# A table of computed band gaps for crystals that contain scandium

Using LDA in GPAW 26.7.0, we computed the band gaps of 10 crystals that contain scandium. The table summarizes these results. The geometries come from an earlier relaxation with PBEsol. The mean atomic mass follows from the composition. It is not an output of the calculations.

<table>
<tr><th>crystal</th><th>band gap (eV)</th><th>mean atomic mass (u)</th></tr>
<tr><td>Sc2Cu2SeS3 (C2)</td><td>1.09</td><td>49.02</td></tr>
<tr><td>ScNbAl2Sb2 (F222)</td><td>0.00</td><td>72.56</td></tr>
<tr><td>ScInAu2S4 (P222_1)</td><td>1.03</td><td>85.24</td></tr>
<tr><td>Sc2InN3 (I4/mmm)</td><td>0.43</td><td>41.13</td></tr>
<tr><td>Sc3In2N5 (R-3m)</td><td>1.11</td><td>43.45</td></tr>
<tr><td>ScGaIn2Sb4 (P3m1)</td><td>0.00</td><td>103.92</td></tr>
<tr><td>Cs2ScAsSe (P-6m2)</td><td>0.00</td><td>92.93</td></tr>
<tr><td>ScGaIn2P4 (P3m1)</td><td>0.82</td><td>58.53</td></tr>
<tr><td>ScGaIn2As4 (P3m1)</td><td>0.15</td><td>80.50</td></tr>
<tr><td>Y2ScAl3N6 (P3m1)</td><td>2.34</td><td>32.31</td></tr>
</table>

We observe an inverse trend between the mean atomic mass and the band gap. Exceptions may occur. Sc2Cu2SeS3 and Sc2InN3 run against this trend. Sc2Cu2SeS3 has the higher mean atomic mass (49.02 u against 41.13 u). Yet its band gap is larger (1.09 eV against 0.43 eV). The trend likewise fails for ScInAu2S4 and ScNbAl2Sb2. With 85.24 u against 72.56 u, ScInAu2S4 has the higher mean atomic mass. The band gap of ScInAu2S4 (1.03 eV) is still larger than that of ScNbAl2Sb2 (0.00 eV). The 3 crystals that contain nitrogen have a mean band gap of 1.29 eV. The remaining crystals average 0.44 eV.